Each of the 14 single layers in the table was calculated with PBE in ABINIT, and the columns give the electron affinity, minimum direct gap and ionisation energy that came out.

| crystal | electron affinity (eV) | minimum direct gap (eV) | ionisation energy (eV) |
|---|---|---|---|
| MoTe2 | 3.783 | 1.056 | 4.84 |
| PbO2 | 6.836 | 1.575 | 8.07 |
| InI | 2.728 | 2.148 | 4.88 |
| InBr | 2.626 | 2.433 | 5.04 |
| SrGeO2 | 1.016 | 2.482 | 3.30 |
| GaN | 3.142 | 2.502 | 5.30 |
| GeI2 | 3.867 | 2.543 | 5.98 |
| CaHgCl4 | 5.200 | 2.601 | 7.76 |
| InCl | 2.436 | 2.809 | 5.22 |
| GePbO2 | 2.193 | 2.851 | 4.59 |
| CdBr2 | 4.087 | 3.221 | 7.31 |
| AlN | 2.419 | 3.616 | 5.32 |
| CaCdCl4 | 4.033 | 4.094 | 8.05 |
| CaZnCl4 | 3.880 | 4.204 | 7.94 |

Sorted from the largest electron affinity to the smallest electron affinity, the list starts with PbO2 at 6.836 eV and ends with SrGeO2 at 1.016 eV. If you compare two crystals from the table, the one with the higher ionisation energy usually also has the larger electron affinity.

Compare AlN with MoTe2. Although AlN has a higher ionisation energy (5.32 eV versus 4.84 eV), its electron affinity is smaller (2.419 eV versus 3.783 eV). PbO2 and CaZnCl4 have almost the same ionisation energy, 8.07 eV and 7.94 eV, but their electron affinity differs clearly, 6.836 eV against 3.880 eV.